## Band gaps across a set of crystals of four elements

For this report, 16 crystals of four elements were studied. Their band gaps, as calculated with PBE0@PBE in GPAW, are shown in the table. For the relaxation of the crystal structures, PBEsol was used, a different method from the one behind these values. The column with the mean atomic mass follows from the formula alone and is not a calculated result.

```
crystal               band gap (eV)  mean atomic mass (u)
MgSnB2O6 (R-3)                6.529                  26.1
RbYCdN2 (P222)                1.791                  63.0
AlAgPt3O8 (R3m)               3.459                  65.2
Zr2InTlO6 (Amm2)              4.703                  59.8
SrCaSn2O6 (I-42m)             4.400                  46.1
Zr2GePbO6 (P4/mmm)            3.804                  55.8
AlGaIn2As4 (I-4)              1.616                  78.3
Al5InSb4As2 (Cm)              1.756                  73.9
Al3Ga2InN6 (P3m1)             3.041                  34.9
LaAl2BiO6 (Fm-3m)             4.462                  49.8
LaYAl2O6 (R32)                7.401                  37.8
Li2TaNbO6 (I4mm)              4.583                  38.4
SiSnPb2O8 (P2)                2.174                  57.4
AlGaAsP (I2_12_12_1)          2.511                  50.7
KLiH2O2 (P-4m2)               5.946                  13.3
BaSrZr2O6 (Fm-3m)             5.765                  50.3
```

Among these crystals, the band gap is largest for LaYAl2O6 (7.401 eV) and smallest for AlGaIn2As4 (1.616 eV). The mean atomic mass and the band gap tend to move in opposite directions, so a higher mean atomic mass usually comes with a smaller band gap. Zr2InTlO6 departs from this tendency: its mean atomic mass is higher than that of Al3Ga2InN6 (59.8 u against 34.9 u), yet its band gap is larger (4.703 eV against 3.041 eV). With 50.7 u and 50.3 u, AlGaAsP and BaSrZr2O6 are very close in mean atomic mass. Their band gap, however, is 2.511 eV for AlGaAsP and 5.765 eV for BaSrZr2O6. The mean band gap is 4.839 eV for the 11 crystals that contain oxygen and 2.143 eV for the others.